Results for crystals of space group Imm2 that contain antimony: band gaps

We calculated the band gaps of 8 crystals of space group Imm2 that contain antimony with r2SCAN, using VASP 6.6.1, and collect the values below. Before these calculations, all structures were relaxed with a different method, PBE. Unlike the other columns, the mean atomic mass comes from the formula and not from the calculations.

```
crystal      band gap (eV)  mean atomic mass (u)
In7Sb4P3              0.00                 98.84
AlGa2In2Sb5           0.20                100.49
Ga7Sb4P3              0.30                 76.29
Al7Sb4P3              1.02                 54.92
AlGa4SbAs4            0.51                 72.73
GaIn2Sb3              0.00                110.77
Al2Ga3Sb5             0.70                 87.19
Al2GaSb3              1.00                 81.49
```

Going down the group in the series Al7Sb4P3 1.02 eV, Ga7Sb4P3 0.30 eV, In7Sb4P3 0.00 eV, the band gap decreases at every step. The table shows a tendency for the band gap to drop as the mean atomic mass rises.

An exception appears between Al2Ga3Sb5 (mean atomic mass 87.19 u, band gap 0.70 eV) and Ga7Sb4P3 (mean atomic mass 76.29 u, band gap 0.30 eV). The mean atomic mass is higher for Al2Ga3Sb5, but its band gap is larger. Another exception appears for Al2GaSb3 and AlGa4SbAs4. The mean atomic mass of Al2GaSb3 is higher (81.49 u against 72.73 u), while its band gap of 1.00 eV is larger than the 0.51 eV of AlGa4SbAs4. Crystals that contain indium (3 in the table) reach a mean band gap of 0.07 eV, compared with 0.71 eV for the rest.